Table of density, bulk modulus, shear modulus and transverse speed of sound for crystals with the fcc structure

This table holds 6 crystals with the fcc structure. Each row gives the density, bulk modulus, shear modulus and transverse speed of sound, calculated with AM05 in SIESTA.

```
crystal  density (g/cm³)  bulk modulus (GPa)  shear modulus (GPa)  transverse speed of sound (km/s)
Co                  9.43                 234               110.73                             3.427
Hf                 13.78                 114                46.61                             1.839
Ag                 10.64                 110                33.86                             1.784
Al                  2.83                  95                41.96                             3.863
Sc                  3.14                  55                24.47                             2.792
Mg                  1.78                  38                17.18                             3.104
```

Mg shows the lowest density, 1.78 g/cm³. Hf shows the highest, 13.78 g/cm³. Crystals with a higher density mostly have a higher bulk modulus as well. An exception is Hf against Co: Hf has the higher density of the two (13.78 g/cm³ against 9.43 g/cm³), yet its bulk modulus of 114 GPa is lower than that of Co (234 GPa).